Computed density of states near the Fermi level and change in volume per atom across point defects in crystals that contain nickel

The table lists density of states near the Fermi level and change in volume per atom for 18 point defects in crystals that contain nickel. All values were obtained from PBE calculations in VASP.

| crystal | crystal structure | defect | DOS within 0.4 eV of the Fermi level (states/eV per atom) | change in volume (%) |
|---|---|---|---|---|
| AlNiCu | P3m1 | 25% Cd | 0.595 | 6.510 |
| CoNi2Si6 | Immm | 16.7% Ge | 0.227 | 3.275 |
| MnCoNiPd | Pmmm | 25% Zn | 1.079 | 1.498 |
| Zr2Ni | I4/mcm | 12.5% Pt | 1.180 | 1.420 |
| Ni5Te8 | P-3m1 | 6.25% I | 0.625 | 1.319 |
| NiIrSi2 | Pmn2_1 | 12.5% Pt | 0.209 | 1.266 |
| Al3Ni2 | R-3m | 7.14% Pd | 0.694 | 1.093 |
| Ni | I4/mmm | 3.7% Zn, +1.5% biaxial strain in the (001) plane | 1.512 | 0.560 |
| LaNiIrAs2 | P4/nmm | Cu-doped, cell of 30 atoms | 0.495 | 0.546 |
| Ni7Pt | Fm-3m | Al-doped, cell of 32 atoms | 1.490 | 0.339 |
| Co3NiSi8 | Pmmm | Fe-doped, cell of 24 atoms | 0.326 | 0.216 |
| AlNi | R-3m | Ge-doped, cell of 32 atoms | 0.495 | 0.126 |
| Ti3NiSi4 | Pm | 6.25% As | 0.546 | -0.170 |
| ZrNi | Cmcm | Hf-doped, cell of 24 atoms | 0.838 | -0.280 |
| CoNiTe2 | P-3m1 | 5.56% Sb | 0.776 | -0.280 |
| NiAsSe | P2_13 | Si-doped, cell of 24 atoms | 0.478 | -0.932 |
| Fe3Co2Ni | P4/mmm | 16.7% Cu, −3% biaxial strain in the (001) plane | 0.944 | -1.064 |
| SrNi2As2 | I4/mmm | 25% P, +3% biaxial strain in the (001) plane | 0.544 | -2.004 |

Across the set, change in volume per atom spans -2.004 % (SrNi2As2 with 25% P) to 6.510 % (AlNiCu with 25% Cd). Within this table, change in volume per atom gives little indication of density of states near the Fermi level.